Data: minimum direct gap, ionisation energy and electron affinity of 7 sheets that contain tungsten, each value calculated in CP2K with PBE. The geometries come from an earlier relaxation with rev-vdW-DF2.

| crystal | form | minimum direct gap (eV) | ionisation energy (eV) | electron affinity (eV) |
|---|---|---|---|---|
| WTe2 | single layer | 1.1 | 3.99 | 2.880 |
| WMoTe4 | single layer | 1.1 | 4.68 | 3.569 |
| WSe2 | 4 layers | 1.6 | 4.83 | 3.641 |
| WS2 | single layer | 1.9 | 5.70 | 3.800 |
| WO2 | 3 layers | 1.7 | 6.24 | 5.084 |
| WBr2O2 | 2 layers | 0.8 | 6.75 | 6.063 |
| WO2F2 | single layer | 3.0 | 8.82 | 6.794 |

Every crystal holds the same rank in the ionisation energy as in the electron affinity. Highest value of electron affinity: WO2F2, 6.794 eV. Lowest value: WTe2, 2.880 eV. The 3 crystals that contain oxygen have a mean electron affinity of 5.980 eV. The others have a mean of 3.473 eV.